The table holds calculated Poisson's ratio, mean nearest-neighbour distance, transverse speed of sound and shear modulus for 9 crystals that contain hafnium. All runs used PET-MAD-S 1.6 in UPET 0.3.1.

| crystal | structure | Poisson's ratio | mean nearest-neighbour distance (Å) | transverse speed of sound (km/s) | shear modulus (GPa) |
|---|---|---|---|---|---|
| Hf2W | Cmmm | 0.3703 | 2.83 | 1.47 | 33 |
| HfAgGe | I4/mmm | 0.3101 | 2.71 | 2.25 | 56 |
| HfSiSe | P4/nmm | 0.2091 | 2.67 | 2.65 | 60 |
| HfTaSi | Pnma | 0.2259 | 2.64 | 2.86 | 101 |
| Zr3Hf3C5N | P31m | 0.2400 | 2.31 | 3.70 | 132 |
| HfWN2 | Ama2 | 0.1939 | 2.19 | 3.85 | 221 |
| ZrHfTiN3 | Imm2 | 0.2471 | 2.20 | 3.91 | 136 |
| ZrHfTiN3 | P2/m | 0.2437 | 2.21 | 3.94 | 139 |
| HfTi2VSi8 | C222 | 0.1730 | 2.51 | 4.58 | 114 |

I see a tendency for a larger mean nearest-neighbour distance to go with a lower shear modulus. It is not without exceptions. Compare ZrHfTiN3 (P2/m) with ZrHfTiN3 (Imm2): ZrHfTiN3 (P2/m) has the larger mean nearest-neighbour distance (2.21 Å versus 2.20 Å), but a shear modulus (139 GPa) that is higher than that of ZrHfTiN3 (Imm2) (136 GPa). Hf2W has the largest mean nearest-neighbour distance here (2.83 Å), while HfWN2 has the smallest (2.19 Å).